Crystals of two elements, elastic constant C11, Young's modulus, lattice thermal conductivity at 300 K and transverse speed of sound

The table lists the elastic constant C11, Young's modulus, lattice thermal conductivity at 300 K and transverse speed of sound of 6 crystals of two elements, calculated with PET-OMAD-S+D3(BJ) in UPET.

```
crystal    structure  C11 (GPa)  Young's modulus (GPa)  lattice thermal conductivity at 300 K (W/(m K))  transverse speed of sound (km/s)
ZrO2        P4_2/nmc     376.43                 236.95                                              7.0                             3.818
SrS        rock salt     136.45                  86.23                                             13.0                             2.984
InSb     zinc blende      54.98                  51.95                                             13.7                             1.866
SrCl2       fluorite      78.83                  43.12                                              3.4                             2.214
GeO2          rutile     285.23                 323.73                                             45.1                             4.522
ZnO         wurtzite     199.18                 100.55                                             42.5                             2.494
```

In the table, ZrO2 has the highest elastic constant C11, at 376.43 GPa, and InSb has the lowest elastic constant C11, at 54.98 GPa. In most cases, a crystal whose elastic constant C11 is higher also has a higher Young's modulus. ZrO2 and GeO2 run against this tendency. ZrO2 has the higher elastic constant C11, 376.43 GPa against 285.23 GPa, but its Young's modulus, 236.95 GPa, is lower than the 323.73 GPa of GeO2. The 3 crystals that contain oxygen have a mean elastic constant C11 of 286.95 GPa. The others have a mean of 90.09 GPa.